The table below lists the defect formation energy and maximum shift of a host atom of 8 oxygen interstitials in crystals that contain selenium, all calculated with MACE-MPA-0+D3(BJ) in MACE 0.3.16.

| crystal | crystal structure | defect | defect formation energy (eV) | max. shift of a host atom (Å) |
|---|---|---|---|---|
| ZrSnSeS3 | P3m1 | O interstitial, cell of 25 atoms | -2.3 | 2.12 |
| Sb2Se3 | Pnma | O interstitial, cell of 41 atoms | -1.3 | 0.77 |
| ZrHfSeS3 | P3m1 | O interstitial, cell of 25 atoms | -1.5 | 1.11 |
| Hf5Se9S | P3m1 | O interstitial, cell of 46 atoms | -2.1 | 2.14 |
| BaSe | rock salt | O interstitial, cell of 33 atoms | -1.1 | 0.35 |
| CdSe | zinc blende | O interstitial, cell of 33 atoms | 0.0 | 0.71 |
| Sb2TeSe | P3m1 | O interstitial, cell of 37 atoms | -0.8 | 0.49 |
| ZrSe2 | CdI2 type | O interstitial, cell of 28 atoms | -1.9 | 0.94 |

The maximum shift of a host atom is largest for the O interstitial in Hf5Se9S (2.14 Å) and smallest for the O interstitial in BaSe (0.35 Å). Broadly, where the maximum shift of a host atom is larger, the defect formation energy is lower. Compare the O interstitial in CdSe and the O interstitial in BaSe. The O interstitial in CdSe has the larger maximum shift of a host atom, 0.71 Å against 0.35 Å, yet the defect formation energy of the O interstitial in CdSe, at 0.0 eV, is higher than the -1.1 eV of the O interstitial in BaSe. Averaged over the 3 crystals that contain sulfur, the maximum shift of a host atom is 1.79 Å. For the remaining crystals it is 0.65 Å.